**Data on crystals that contain silicon: formation energy, mean nearest-neighbour distance and effective electron mass**

For 6 crystals that contain silicon, the formation energy, mean nearest-neighbour distance and effective electron mass given here were obtained from BLYP calculations carried out with VASP.

```
crystal,structure,formation energy (eV/atom),mean nearest-neighbour distance (Å),electron mass (mₑ)
GeSiC2,R3m,0.09,1.93,0.3
TiSiC2,R3m,-0.24,1.96,0.7
TiSiC2,P-4m2,-0.20,1.97,0.5
HfSiC2,R3m,-0.18,2.00,0.6
ZrSiC2,R3m,-0.13,2.00,0.5
Zr3Si3N8,R-3m,-0.88,2.01,0.6
```

Among the entries, TiSiC2 (R3m) has the largest effective electron mass at 0.7 mₑ, while GeSiC2 has the smallest, at 0.3 mₑ. There is a general tendency for the effective electron mass to be smaller in crystals whose formation energy is higher. TiSiC2 (R3m) and Zr3Si3N8 go against this: TiSiC2 (R3m) has the higher formation energy of the two (-0.24 eV/atom against -0.88 eV/atom), yet its effective electron mass is larger (0.7 mₑ against 0.6 mₑ).